Here we collect 13 crystals that contain tungsten together with their mean nearest-neighbour distance and minimum direct gap. Every value was calculated with r2SCAN, using VASP.

```
crystal   structure  mean nearest-neighbour distance (Å)  minimum direct gap (eV)
CrWO6          P2_1                                1.708                    1.463
WO3         P-42_1m                                1.798                    1.533
TiWO5            Pm                                1.857                    1.889
WGeO4          Pnna                                1.866                    1.435
ZrWO5            Pm                                1.897                    1.343
BaCaW2O8        I-4                                1.930                    4.695
Li2ZrWO6         R3                                1.950                    3.681
Ca2ZnWO6      Fm-3m                                2.091                    3.300
Sr3WO6          R-3                                2.100                    3.651
Ba2ZnWO6      Fm-3m                                2.143                    3.499
K2WOF4         Cmcm                                2.155                    1.233
Ba3WO6        Fm-3m                                2.228                    3.166
WSe3        P-42_1m                                2.294                    1.114
```

We find no clear connection between the minimum direct gap and the mean nearest-neighbour distance of these crystals. The mean nearest-neighbour distance ranges from 1.708 Å for CrWO6 up to 2.294 Å for WSe3.